**Computed values of ionisation energy and minimum direct gap for films with (100) faces**

For 11 films with (100) faces, the ionisation energy and minimum direct gap were calculated with PBE, using VASP 6.6.1, and the results are collected in the following table.

| crystal | crystal structure | film | ionisation energy (eV) | minimum direct gap (eV) |
|---|---|---|---|---|
| MgTiO3(100) | C2/m | 6.3 Å | 7.57 | 4.19 |
| HfO2(100) | P4_2/nmc | 10.8 Å | 5.83 | 3.87 |
| Mg3Br4F2(100) | I4/mmm | 11.8 Å | 7.25 | 3.41 |
| CdSO4(100) | Pmn2_1 | 13.2 Å | 7.59 | 3.04 |
| NaBiS2(100) | Fdd2 | 4.1 Å | 4.93 | 2.37 |
| HfTiO4(100) | P2_1 | 14.8 Å | 7.28 | 2.35 |
| Al3PN2(100) | Imm2 | 8.4 Å | 5.38 | 1.83 |
| Pb6SeS5(100) | C2/m | 12.8 Å | 4.51 | 1.11 |
| NaCuO2(100) | C2/m | 11.5 Å | 5.51 | 0.78 |
| Sr2ZnCdP2F2(100) | – | 8 Å, Cd at the surface | 3.51 | 0.47 |
| Si3Ge(100) | C2 | 10.1 Å, H-capped | 4.25 | 0.33 |

The largest minimum direct gap in the table is found for MgTiO3(100), at 4.19 eV, and the smallest minimum direct gap for Si3Ge(100), at 0.33 eV. Crystals with a larger minimum direct gap are generally found to have a higher ionisation energy as well, although the trend is not followed in every case. If HfO2(100) is compared with CdSO4(100), the tendency is seen to be reversed. The minimum direct gap of HfO2(100) (3.87 eV) is larger than that of CdSO4(100) (3.04 eV), whereas its ionisation energy (5.83 eV) is lower than that of CdSO4(100) (7.59 eV). Likewise, the tendency is not followed by NaBiS2(100) and NaCuO2(100). For NaBiS2(100), a minimum direct gap of 2.37 eV is found, against 0.78 eV for NaCuO2(100), while the ionisation energy of NaBiS2(100) (4.93 eV) is lower than that of NaCuO2(100) (5.51 eV). For the 5 crystals that contain oxygen, the minimum direct gap averages 2.85 eV. The remaining crystals average 1.59 eV. Although the minimum direct gap is almost equal for NaBiS2(100) (2.37 eV) and HfTiO4(100) (2.35 eV), a clear difference in ionisation energy is found, 4.93 eV compared with 7.28 eV.